## Density and volume per atom in crystals of three elements

I calculated the density and volume per atom of 16 crystals of three elements with PET-MAD-S 1.6, using UPET 0.3.1, and the table lists the results. Mean atomic masses are taken from the formula of each crystal. They are not calculated results.

```
crystal            density (g/cm³)  volume per atom (Å³)  mean atomic mass (u)
TiIr2W (Pmm2)               17.061                  15.0                 154.0
GaMo6As (Pm-3)               9.893                  15.1                  90.0
HfTi3N4 (P4/mmm)             7.710                  10.2                  47.3
SrHfO3 (I4/mcm)              7.640                  13.7                  62.8
TiNb2N3 (Immm)               7.391                  10.3                  45.9
La2WO6 (I-42m)               6.215                  16.6                  62.0
ZrTi2N3 (P2/m)               6.043                  10.5                  38.2
Ga2BAs3 (P3m1)               5.295                  19.6                  62.5
ZnGa2Se4 (Ama2)              5.079                  24.3                  74.4
ScAgSe2 (I-42d)              4.661                  27.7                  77.7
SrCaBr4 (R-3m)               3.877                  31.9                  74.6
CsLiBr2 (P4/nmm)             3.732                  33.3                  74.9
Si10Ge5Sn (P1)               3.642                  21.7                  47.7
YMg3Si2 (P6/mmm)             2.913                  20.7                  36.3
LiMg2Ga (Heusler)            2.886                  18.0                  31.3
SnSiO4 (Pmma)                2.651                  22.0                  35.1
```

I see a general tendency for the density to be lower in crystals whose volume per atom is larger. The density of ZnGa2Se4 is higher than that of LiMg2Ga (5.079 g/cm³ against 2.886 g/cm³), even though ZnGa2Se4 has the larger volume per atom (24.3 Å³ against 18.0 Å³). Although each atom of ZnGa2Se4 takes up more room than in LiMg2Ga, the mean atomic mass of ZnGa2Se4 is 74.4 u against 31.3 u. That is why ZnGa2Se4 is the denser crystal. Of the crystals listed, CsLiBr2 has the largest volume per atom, 33.3 Å³, and HfTi3N4 the smallest, 10.2 Å³. A mean volume per atom of 10.3 Å³ for the 3 crystals that contain nitrogen stands against a mean of 21.5 Å³ for all others.